**Computed Fermi velocity and density of states near the Fermi level for a set of crystals that contain carbon**

What follows is a table of Fermi velocity and density of states near the Fermi level for 8 crystals that contain carbon, computed with VASP 6.6.1 at the r2SCAN level. The crystal structures used here had already been relaxed with PBEsol before these calculations were run.

| crystal | structure | mean Fermi velocity (×10⁵ m/s) | DOS within 0.2 eV of the Fermi level (states/eV per atom) |
|---|---|---|---|
| HfWC | P3m1 | 2.391 | 0.23 |
| SiC | WC type | 11.375 | 0.26 |
| TiNbC2 | P-6m2 | 6.296 | 0.27 |
| HfTaCN | R3m | 8.054 | 0.28 |
| ZrNbC2 | R-3m | 6.727 | 0.30 |
| TaVC | P3m1 | 2.931 | 0.32 |
| NbSiC2 | R3m | 3.524 | 0.43 |
| Hf2HC | R-3m | 4.467 | 0.48 |

Of all entries, Hf2HC has the highest density of states near the Fermi level, at 0.48 states/eV per atom, while HfWC has the lowest density of states near the Fermi level, at 0.23 states/eV per atom. No clear trend connects the Fermi velocity with the density of states near the Fermi level here.